## Table of work function and density of states near the Fermi level for films that contain oxygen

Calculations with PBE in GPAW 26.7.0 gave work function and density of states near the Fermi level for 12 films that contain oxygen, as tabulated below. Structural relaxation was done separately, with PBEsol, before these runs.

```
crystal            crystal structure                     film  work function (eV)  DOS within 0.2 eV of the Fermi level (states/eV per atom)
CuO(101)                    P4_2/mmc                    5.0 Å                 5.1                                                        0.7
Ta2Se2O3(010)                      –  13 Å, Se at the surface                 4.2                                                        0.4
V2CO(11-20)                     R-3m                    7.3 Å                 3.9                                                        0.8
IrMoO5(110)                     Amm2                    6.8 Å                 6.4                                                        0.3
Ta2S2O3(010)                       –   13 Å, S at the surface                 4.3                                                        0.3
TiO(010)                        C2/m                    8.3 Å                 2.8                                                        0.4
Ti2O(11-20)                CdI2 type                    7.4 Å                 3.2                                                        0.9
AuO2(001)                   I4_1/amd                    7.1 Å                 5.7                                                        1.1
IrO2(001)                       Pa-3                    7.3 Å                 5.5                                                        0.7
Ti3Nb3Se2O10(100)                  –  10 Å, Se at the surface                 5.1                                                        0.5
TiIrO4(100)                     Cmmm                   12.8 Å                 5.8                                                        0.5
HfWO4(101)                    P4/mmm                   11.5 Å                 3.9                                                        0.6
```

Values of work function range from 2.8 eV for TiO(010) to 6.4 eV for IrMoO5(110). In this table, density of states near the Fermi level and work function show no clear relation.